Below are 9 bismuth-doped crystals that contain tellurium. Their substitution energy and change in volume per atom come from calculations with PET-MAD-S 1.6+D3(BJ) in UPET 0.3.1.

| crystal | crystal structure | defect | substitution energy (eV) | change in volume (%) |
|---|---|---|---|---|
| Mo4Te3Se2S3 | Cm | Bi-doped, cell of 24 atoms | 0.875 | 0.003 |
| MoTeSe | P-6m2 | Bi-doped, cell of 24 atoms | 0.898 | 0.269 |
| Mo2TeSe2S | P3m1 | Bi-doped, +1.6% biaxial strain in the (0001) plane, cell of 24 atoms | 0.852 | 0.595 |
| W3MoTe8 | Pmm2 | Bi-doped, cell of 24 atoms | 0.940 | -0.457 |
| GaTlTeSe | R3m | Bi-doped, cell of 28 atoms | 0.949 | 0.209 |
| Ga2TeSe | R3m | Bi-doped, −1% biaxial strain in the (0001) plane, cell of 28 atoms | 1.355 | 0.181 |
| VAg3Te4 | P-43m | Bi-doped, cell of 32 atoms | 1.330 | -0.867 |
| WMoTeS3 | P3m1 | Bi-doped, cell of 24 atoms | 0.728 | 0.681 |
| MoTeS | P-3m1 | Bi-doped, cell of 24 atoms | 0.784 | 0.230 |

Crystals with a larger change in volume per atom mostly have a lower substitution energy. This is a trend, not a strict rule. Bi-doped GaTlTeSe does not fit the trend when compared with Bi-doped Mo4Te3Se2S3. It has the larger change in volume per atom of the two (0.209 % and 0.003 %). However, its substitution energy is higher (0.949 eV and 0.875 eV). The highest substitution energy belongs to Bi-doped Ga2TeSe, with 1.355 eV. The lowest substitution energy belongs to Bi-doped WMoTeS3, with 0.728 eV.

The defect energies are for neutral defects. Atoms are exchanged with the pure elements.